Using GFN1-xTB as implemented in tblite 0.8.0, the distance to the site's neighbours and change in volume per atom of 19 molybdenum-doped crystals were calculated. The results are shown below.

```
crystal  crystal structure                                                                defect  mean distance to neighbours (Å)  change in volume (%)
Ti                     hcp                                            Mo-doped, cell of 36 atoms                           2.9460                 0.170
Nb                     bcc                                            Mo-doped, cell of 32 atoms                           2.8509                -0.679
W                      bcc                                            Mo-doped, cell of 32 atoms                           2.8158                 0.170
Nb3S4               P6_3/m                                            Mo-doped, cell of 28 atoms                           2.5874                 0.000
W4Se7S                P3m1                                            Mo-doped, cell of 36 atoms                           2.5010                 0.293
W4Se3S5               P3m1                                            Mo-doped, cell of 36 atoms                           2.4902                 0.201
W3SeS5                  Cm                                            Mo-doped, cell of 27 atoms                           2.4619                 0.202
WSeS                 P-6m2                                            Mo-doped, cell of 24 atoms                           2.4516                 0.301
WS2               P6_3/mmc  Mo-doped, +2.4% biaxial strain in the (0001) plane, cell of 24 atoms                           2.4479                -0.091
W4TeS7                P3m1                                            Mo-doped, cell of 36 atoms                           2.4401                 0.146
InAs           zinc blende                                            Mo-doped, cell of 32 atoms                           2.3786                -1.817
WS3              ReO3 type                                            Mo-doped, cell of 32 atoms                           2.3313                -0.193
Ti2N              I4_1/amd                                            Mo-doped, cell of 30 atoms                           2.3113                 0.011
TiN                 I4/mmm  Mo-doped, +2.25% biaxial strain in the (001) plane, cell of 32 atoms                           2.2657                 0.001
Ti4CN                 Cmmm                                            Mo-doped, cell of 24 atoms                           2.2445                 0.174
Ti5CN4                I4/m                                            Mo-doped, cell of 30 atoms                           2.2104                -0.148
Ti2CN                 R-3m                                            Mo-doped, cell of 28 atoms                           2.1694                -0.109
TiC              rock salt                                            Mo-doped, cell of 32 atoms                           2.1624                 0.137
VC               rock salt                                            Mo-doped, cell of 32 atoms                           2.1192                 0.209
```

In this table, the distance to the site's neighbours and the change in volume per atom show no clear relation to each other. Of all entries, Mo-doped InAs has the smallest change in volume per atom at -1.817 %, and Mo-doped WSeS the largest at 0.301 %.